The table below gives calculated band gap, density and volume per atom for 6 crystals of space group P6_422, obtained with PBE+D3(BJ) as implemented in CP2K. Please note that the mean atomic mass is fixed by the formula alone and is not one of the calculated quantities.

| crystal | mean atomic mass (u) | band gap (eV) | density (g/cm³) | volume per atom (Å³) |
|---|---|---|---|---|
| SiO2 | 20 | 6.3 | 2.412 | 13.79 |
| GeO2 | 35 | 3.0 | 3.483 | 16.63 |
| ZnS | 49 | 1.6 | 4.596 | 17.60 |
| ZnSe | 72 | 0.6 | 5.841 | 20.52 |
| ZnTe | 96 | 0.5 | 6.263 | 25.58 |
| ZnO | 41 | 0.3 | 6.226 | 10.85 |

Across the set, band gap ranges from 0.3 eV for ZnO to 6.3 eV for SiO2. On the whole, band gap and density move in opposite directions: where the band gap is larger, the density tends to be lower. The trend does not hold for ZnTe and ZnO. Although ZnTe has the larger band gap of the two (0.5 eV versus 0.3 eV), its density of 6.263 g/cm³ is higher than that of ZnO (6.226 g/cm³). Measured band gaps are usually larger than those obtained with PBE+D3(BJ).